# Crystals of four elements: band gap and effective electron mass

We ran r2SCAN calculations in GPAW 26.7.0 on 16 crystals of four elements, and what you see in the table are the resulting band gap and effective electron mass. The mean atomic mass isn't something we calculated. It follows directly from the formula.

```
crystal,band gap (eV),electron mass (mₑ),mean atomic mass (u)
GaAgTeS (I2_12_12_1),1.065,0.1,84
Pb4TeSeS2 (Fmm2),0.753,0.2,137
GeSnTeSe (R3m),0.532,0.2,99
NaLaSn2O6 (P4/mmm),2.473,0.2,50
HfTiSn2S8 (C2/m),0.516,0.3,60
KAs4IO6 (P6/mmm),2.992,0.4,47
MgZnSi2As4 (I-4),1.492,0.4,56
Na6AsPO8 (P23),4.158,0.5,23
AlIn3Cu4O8 (P2/m),0.871,0.5,47
MgCdC2S6 (R-3),1.126,0.5,35
LaLuSi2O7 (C2),5.303,0.6,44
LaScAg2O4 (P2/c),2.759,0.7,58
Al2SnPbO6 (I-42m),0.772,0.7,48
TiTeH2O6 (R-3),2.428,1.3,27
Na3BSeS2 (C2/c),2.782,1.3,32
LaScAl2O6 (P-3m1),3.999,2.2,33
```

Among these crystals, LaLuSi2O7 has the largest band gap, 5.303 eV, while HfTiSn2S8 has the smallest, 0.516 eV. A crystal with a larger band gap here usually has a lower mean atomic mass, though it isn't a strict rule. If you compare LaScAg2O4 with AlIn3Cu4O8, it goes against the trend. LaScAg2O4 has the larger band gap (2.759 eV against 0.871 eV), and still its mean atomic mass (58 u) is higher than that of AlIn3Cu4O8 (47 u).